## Minimum direct gaps across crystals that contain silicon

Using FLEUR and WC, the minimum direct gaps were calculated for 12 crystals that contain silicon, as listed in the table below. The structures used here come from an earlier relaxation with PBEsol. The mean atomic mass in the table is not a calculated result. It follows directly from the formula.

```
crystal,mean atomic mass (u),minimum direct gap (eV)
Ti2Pt2SiGe (P-4m2),97.77,0.9
SiGe2 (I4_1/amd),57.78,0.5
SiPbO3 (cubic perovskite),56.66,3.1
SiGe (I-4m2),50.36,0.5
Si3Ge (P-4m2),39.22,0.5
SiGeSn2O8 (Cmm2),38.84,1.4
Ge2SiN4 (spinel),32.77,1.6
SiGeO4 (I4_1md),27.45,3.0
Si2GeN4 (Imma),26.40,1.8
Ti2Si3C5 (P3m1),24.00,1.2
Si3N4 (P6_3/m),20.04,4.4
SiO2 (I4_1/amd),20.03,6.8
```

Take SiGe2 and SiPbO3: their mean atomic mass hardly differs (57.78 u versus 56.66 u), yet their minimum direct gap is 0.5 eV and 3.1 eV. A higher mean atomic mass tends to come with a smaller minimum direct gap in this table. It does not hold for SiPbO3 and Ti2Si3C5. Here the crystal with the higher mean atomic mass, SiPbO3 (56.66 u against 24.00 u), is also the one whose minimum direct gap is larger (3.1 eV against 1.2 eV). For the 8 crystals that contain germanium, the mean minimum direct gap is 1.3 eV, while the other crystals average 3.9 eV.